## Table of elastic constant C13, elastic constant C11 and maximum zone-centre phonon frequency without LO shift for crystals of space group P-3m1

Listed here are 17 crystals of space group P-3m1 with their elastic constant C13, elastic constant C11 and maximum zone-centre phonon frequency without LO shift, calculated at the SevenNet-0 level using SevenNet.

```
crystal,C13 (GPa),C11 (GPa),"max. phonon at Γ, no LO shift (cm⁻¹)"
Ti4Ga2CN,105.68,238.55,560.0
Zr2NbCN2,225.35,404.73,512.8
NiPdSn2,95.67,117.24,189.1
Sr2ZrHfS6,11.85,56.26,372.5
Hf2PC,129.08,244.17,501.3
Zn6SeSO4,107.33,190.43,430.8
YTiAl2O6,147.92,243.68,670.5
PdPtSe2,101.37,126.85,138.0
ZnCu2SiO4,114.32,184.18,731.6
CuIr,145.43,388.03,193.0
LaTiAl2O6,160.11,190.20,677.7
Ti3CN2,211.93,488.24,628.5
Au3Bi2,65.65,79.04,106.5
ZnSn2Te3,35.25,37.73,146.6
Ti4Fe2CN,96.85,261.22,545.5
CdCu2SiO4,128.68,141.57,708.7
CoAu5Sn6,67.16,90.77,194.6
```

The table shows a general trend of higher elastic constants C11 in crystals with higher elastic constants C13. Compared with Ti4Fe2CN, LaTiAl2O6 has a higher elastic constant C13, 160.11 GPa against 96.85 GPa. Its elastic constant C11, however, is lower: 190.20 GPa for LaTiAl2O6 and 261.22 GPa for Ti4Fe2CN. The elastic constant C11 is highest for Ti3CN2 and lowest for ZnSn2Te3, with values of 488.24 GPa and 37.73 GPa.